**Calculated maximum shift of a host atom and defect formation energy for point defects in crystals that contain lanthanum**

MACE 0.3.16 was used to calculate maximum shift of a host atom and defect formation energy at the MACE-MPA-0 level for 8 point defects in crystals that contain lanthanum, and the table reports the values obtained.

| crystal | crystal structure | defect | max. shift of a host atom (Å) | defect formation energy (eV) |
|---|---|---|---|---|
| LaAlO3 | Imma | O vacancy (site 2 of 2), cell of 39 atoms | 0.13 | 6.2 |
| La2BiSb | R-3m | La vacancy, cell of 27 atoms | 0.10 | 4.7 |
| La3InN | Pm-3m | N vacancy, cell of 39 atoms | 0.13 | 3.5 |
| La3Sc2InN6 | P3m1 | Cu interstitial, cell of 37 atoms | 0.72 | 2.7 |
| La2FeRuSi2 | P-4m2 | Fe-on-La antisite, cell of 24 atoms | 0.15 | 2.4 |
| Ba2LaTaCu2O8 | P4/mmm | Cu vacancy, cell of 27 atoms | 0.19 | 1.0 |
| LaYO3 | Cm | H interstitial, cell of 31 atoms | 0.47 | 0.7 |
| KLaTi2O6 | P4/mmm | Li interstitial, cell of 41 atoms | 0.34 | 0.3 |

Maximum shift of a host atom ranges from 0.10 Å for the La vacancy in La2BiSb to 0.72 Å for the Cu interstitial in La3Sc2InN6. Crystals with a larger maximum shift of a host atom mostly have a lower defect formation energy. The tendency does not hold for the Cu interstitial in La3Sc2InN6 compared with the Cu vacancy in Ba2LaTaCu2O8. Although the maximum shift of a host atom of the Cu interstitial in La3Sc2InN6 is larger (0.72 Å against 0.19 Å), its defect formation energy, 2.7 eV, is higher than the 1.0 eV of the Cu vacancy in Ba2LaTaCu2O8. Defect energies are for neutral defects and for atoms exchanged with the pure elements.